Worked example: mean nearest-neighbour distance, density of states near the Fermi level and formation energy of crystals that contain silicon

Using VASP 6.6.1 at the PBEsol level, we computed the mean nearest-neighbour distance, density of states near the Fermi level and formation energy of 10 crystals that contain silicon. The table collects these results.

```
crystal     structure  mean nearest-neighbour distance (Å)  DOS within 0.2 eV of the Fermi level (states/eV per atom)  formation energy (eV/atom)
Si7C               R3                               2.0784                                                       0.14                      0.2273
Pt2SiGe        P2_1/m                               2.4412                                                       0.25                     -0.6248
TiMoSi2          Imm2                               2.5643                                                       0.42                     -0.4703
GaSi            I-4m2                               2.5769                                                       0.43                      0.2037
ZrTiSi2          P2/m                               2.6154                                                       0.49                     -0.6286
MgNi2Si      P6_3/mmc                               2.3823                                                       0.53                     -0.4807
GdRu2Si2       I4/mmm                               2.5210                                                       0.54                     -0.9194
HfNiSi2Ge2         C2                               2.6333                                                       0.55                     -0.1482
PdPt6Si2        P-62m                               2.4862                                                       0.73                     -0.2869
CoNiSi           Amm2                               2.2611                                                       0.88                     -0.4830
```

Sorting the crystals by density of states near the Fermi level does not bring any order into the formation energy. Although GdRu2Si2 and HfNiSi2Ge2 agree closely in density of states near the Fermi level (0.54 states/eV per atom and 0.55 states/eV per atom), the formation energy of GdRu2Si2 is -0.9194 eV/atom and that of HfNiSi2Ge2 is -0.1482 eV/atom. Of the crystals in the table, Si7C has the highest formation energy, 0.2273 eV/atom, and GdRu2Si2 has the lowest, -0.9194 eV/atom.